**Crystals that contain calcium and their calculated maximum zone-centre phonon frequency without LO shift and transverse speed of sound**

Calculated values of the maximum zone-centre phonon frequency without LO shift and transverse speed of sound are reported for 8 crystals that contain calcium. The unnamed code was used throughout, with r2SCAN+rVV10 as the method.

```
crystal,"max. phonon at Γ, no LO shift (cm⁻¹)",transverse speed of sound (km/s)
CaHfAl2O6 (P4/mmm),858,4.9
SrCaZr2O6 (Cmmm),775,4.4
CaZr2PbO6 (Cmmm),767,3.8
CaBe3O4 (I-42m),751,4.5
Ca4As2O (I4/mmm),440,3.7
Ca4Sb2O (I4/mmm),353,3.1
Ca4Bi2O (I4/mmm),328,2.5
CaPd5Se (P4/mmm),236,2.1
```

Of all entries, CaHfAl2O6 shows the highest transverse speed of sound (4.9 km/s) and CaPd5Se the lowest (2.1 km/s). Crystals with a higher transverse speed of sound tend to have a higher maximum zone-centre phonon frequency without LO shift as well. An exception is found for CaBe3O4 and SrCaZr2O6. The transverse speed of sound of CaBe3O4 is higher (4.5 km/s against 4.4 km/s), yet its maximum zone-centre phonon frequency without LO shift is lower (751 cm⁻¹ against 775 cm⁻¹). In the series Ca4As2O 3.7 km/s, Ca4Sb2O 3.1 km/s, Ca4Bi2O 2.5 km/s, only one element changes, moving down a group of the periodic table, and the transverse speed of sound decreases at each step.